This entry gives the calculated electron affinity and band gap for 9 films with (10-10) faces, obtained with HSE06@PBE in GPAW. The crystal structures come from an earlier relaxation with a different method, PBE.

```
crystal	crystal structure	film	electron affinity (eV)	band gap (eV)
Rb2SnF6(10-10)	P-3m1	21.4 Å	1.7	7.54
MgO(10-10)	wurtzite	8.6 Å	2.4	4.38
CsTlI2(10-10)	P-3m1	4.5 Å	2.4	3.54
ZnSe(10-10)	wurtzite	10.5 Å	3.8	2.57
GaIn5P6(10-10)	P31m	6.2 Å	4.0	1.81
Ga5InAs3P3(10-10)	P31m	18.1 Å	3.7	1.59
GaAs(10-10)	wurtzite	14.1 Å	4.0	1.24
HgTe(10-10)	P3_121	6.8 Å	4.0	1.20
Pb3Te2Se(10-10)	P-3m1	11.8 Å	4.0	0.93
```

A larger electron affinity generally goes along with a smaller band gap in this table, although the trend is not strict. Against the trend, the band gap of ZnSe(10-10) is larger than that of Ga5InAs3P3(10-10), 2.57 eV against 1.59 eV, although its electron affinity is larger, 3.8 eV against 3.7 eV. Among the crystals that contain gallium, 3 in number, the band gap averages 1.55 eV. Among the rest it averages 3.36 eV.